**Crystals of space group P3m1 that contain oxygen: density, formation energy and lattice parameter a**

For 11 crystals of space group P3m1 that contain oxygen, we calculated the density, formation energy and lattice parameter a with vdW-DF-C09 as implemented in SIESTA. The mean atomic mass follows from the formula alone and does not come from the calculations.

| crystal | mean atomic mass (u) | density (g/cm³) | formation energy (eV/atom) | a (Å) |
|---|---|---|---|---|
| ZnHgO2 | 74.49 | 8.64 | -0.974 | 3.3421 |
| ZnGeO2 | 42.50 | 5.03 | -1.179 | 3.2593 |
| Zn2CuO3 | 40.38 | 5.76 | -1.240 | 3.2061 |
| ZnSnO2 | 54.02 | 5.99 | -1.272 | 3.3242 |
| ZnCdO2 | 52.45 | 6.21 | -1.323 | 3.3976 |
| Zn2CdO3 | 48.53 | 6.11 | -1.432 | 3.3124 |
| Zn5CuO6 | 40.54 | 5.72 | -1.446 | 3.2325 |
| Zn5CdO6 | 44.61 | 5.92 | -1.543 | 3.2840 |
| MgZn5O6 | 37.27 | 5.21 | -1.847 | 3.2526 |
| MgZn2O3 | 33.84 | 4.71 | -2.024 | 3.2381 |
| MgZnO2 | 30.42 | 4.20 | -2.212 | 3.2923 |

The largest lattice parameter a in the table belongs to ZnCdO2, at 3.3976 Å, and the smallest lattice parameter a to Zn2CuO3, at 3.2061 Å. On the whole, the lattice parameter a and the mean atomic mass rise together, with a larger lattice parameter a mostly matching a higher mean atomic mass. The tendency does not hold for MgZnO2 and Zn5CuO6. Although MgZnO2 has a larger lattice parameter a, 3.2923 Å compared with 3.2325 Å, its mean atomic mass of 30.42 u is lower than the 40.54 u of Zn5CuO6. Separating the 3 crystals that contain cadmium from the rest gives mean lattice parameter a values of 3.3313 Å and 3.2684 Å, respectively.